Table of maximum gap near the Fermi level and change in volume per atom, calculated with PBEsol in GPAW 26.7.0, covering 13 point defects in crystals that contain germanium.

| crystal | crystal structure | defect | max. gap near the Fermi level (eV) | change in volume (%) |
|---|---|---|---|---|
| SiGe | Cm | P-doped, cell of 36 atoms | 0.3 | -0.46 |
| Si11Ge3 | R3m | As-doped, cell of 42 atoms | 0.3 | 0.08 |
| Si5Ge3 | Pm | As-doped, cell of 32 atoms | 0.4 | 0.14 |
| Si7Ge5 | Cm | 7.14% Al | 0.3 | 0.94 |
| Si3Ge2 | Imm2 | Sb-doped, cell of 30 atoms | 0.3 | 1.20 |
| Si2Ge | Cm | Sn-doped, cell of 36 atoms | 0.4 | 1.22 |
| CdGeP2 | I-42d | Tl-doped, cell of 32 atoms | 0.5 | 1.54 |
| Si3Ge3N8 | P-6 | 6.25% O | 2.5 | 1.67 |
| SiGe2 | Imma | Bi-doped, cell of 30 atoms | 0.3 | 2.33 |
| Ge3N4 | I-43d | Hf-doped, cell of 28 atoms | 1.7 | 2.62 |
| GeO2 | rutile | 12.5% Sb | 0.7 | 5.47 |
| GeSnO4 | Cmmm | Bi-doped, cell of 24 atoms | 0.5 | 6.55 |
| SiGe3O8 | C2 | 12.5% Cl | 1.5 | 20.88 |

There is a general tendency here for a larger change in volume per atom to go with a larger maximum gap near the Fermi level. The trend fails for Bi-doped GeSnO4 and Si3Ge3N8 with 6.25% O. Although the change in volume per atom of Bi-doped GeSnO4 is larger (6.55 %, against 1.67 %), its maximum gap near the Fermi level is smaller, at 0.5 eV against 2.5 eV. SiGe3O8 with 12.5% Cl has the largest change in volume per atom, at 20.88 %. P-doped SiGe has the smallest, at -0.46 %.